Table of minimum optical phonon frequency, minimum direct gap, maximum zone-centre phonon frequency without LO shift and formation energy for crystals that contain arsenic

The table lists minimum optical phonon frequency, minimum direct gap, maximum zone-centre phonon frequency without LO shift and formation energy for 9 crystals that contain arsenic, calculated with PBEsol in Quantum ESPRESSO 7.5.

| crystal | min. optical phonon at Γ (cm⁻¹) | minimum direct gap (eV) | max. phonon at Γ, no LO shift (cm⁻¹) | formation energy (eV/atom) |
|---|---|---|---|---|
| In3AsP2 (Imm2) | 56 | 0.2 | 322.58 | -0.20 |
| Al3BAs2P2 (P3m1) | 65 | 0.6 | 674.15 | -0.27 |
| Al4Sb3As (I-42m) | 67 | 1.0 | 347.34 | -0.19 |
| Li6AsClO5 (F-43m) | -102 | 3.8 | 812.75 | -1.90 |
| B5As2P3 (R3m) | 106 | 2.6 | 794.13 | -0.25 |
| Al2Ga2SbAs3 (P-4m2) | 59 | 0.6 | 368.42 | -0.27 |
| YAsO3 (R3m) | 131 | 4.4 | 724.45 | -2.44 |
| CdSiAsP (I2_12_12_1) | 52 | 1.1 | 458.67 | -0.14 |
| Al2GaAs2P (I-4m2) | 79 | 1.3 | 414.01 | -0.43 |

On the whole, the maximum zone-centre phonon frequency without LO shift is higher where the minimum direct gap is larger. The trend does not hold for Al2GaAs2P and Al3BAs2P2. Al2GaAs2P has the larger minimum direct gap, 1.3 eV against 0.6 eV, but its maximum zone-centre phonon frequency without LO shift is lower, 414.01 cm⁻¹ against 674.15 cm⁻¹. The largest minimum direct gap belongs to YAsO3, at 4.4 eV. The smallest minimum direct gap belongs to In3AsP2, at 0.2 eV. The mean minimum direct gap is 0.9 eV among the 4 crystals that contain aluminium and 2.4 eV among the others. Negative frequencies in this table denote imaginary frequencies. They indicate that the structure is not stable in this form.